The table holds calculated density of states near the Fermi level, surface energy and mean nearest-neighbour distance. It covers 14 films with (001) faces. The calculations used LDA in CP2K.

| crystal | crystal structure | film | DOS within 0.2 eV of the Fermi level (states/eV per atom) | surface energy (J/m²) | mean nearest-neighbour distance (Å) |
|---|---|---|---|---|---|
| CdO(001) | rock salt | 7.1 Å | 0.17 | 0.852 | 2.3281 |
| LaC2(001) | I4/mmm | 19.6 Å | 0.29 | 1.054 | 1.7054 |
| NiSi(001) | P2_13 | 8.9 Å | 0.30 | 1.157 | 2.2786 |
| ZrN(001) | rock salt | 6.8 Å | 0.34 | 1.821 | 2.2015 |
| VO2(001) | rutile | 4.2 Å | 0.36 | 1.952 | 1.7894 |
| GeSb(001) | rock salt | 14.3 Å | 0.44 | 0.482 | 2.7544 |
| Ni3Sn2Sb2(001) | C2/m | 5.1 Å | 0.58 | 0.879 | 2.4791 |
| NiSn(001) | Pnma | 8.7 Å | 0.58 | 1.332 | 2.4889 |
| Ti2C(001) | Fd-3m | 8.6 Å | 0.61 | 2.353 | 2.0524 |
| TiSiGe(001) | C2/c | 10.9 Å | 0.62 | 2.051 | 2.5214 |
| TiSi2(001) | Fddd | 4.3 Å | 0.76 | 2.181 | 2.4520 |
| TiSi(001) | Pnma | 10.0 Å | 0.81 | 2.872 | 2.4276 |
| Ni2Cu3(001) | C2/m | 11.8 Å | 0.99 | 2.986 | 2.4017 |
| Ni(001) | fcc | 5.2 Å | 1.55 | 2.939 | 2.3895 |

There is a positive tendency. Where the density of states near the Fermi level is higher, the surface energy is mostly higher too. An exception: Ni3Sn2Sb2(001) has a higher density of states near the Fermi level than ZrN(001) (0.58 states/eV per atom against 0.34 states/eV per atom). Its surface energy is lower all the same (0.879 J/m² against 1.821 J/m²).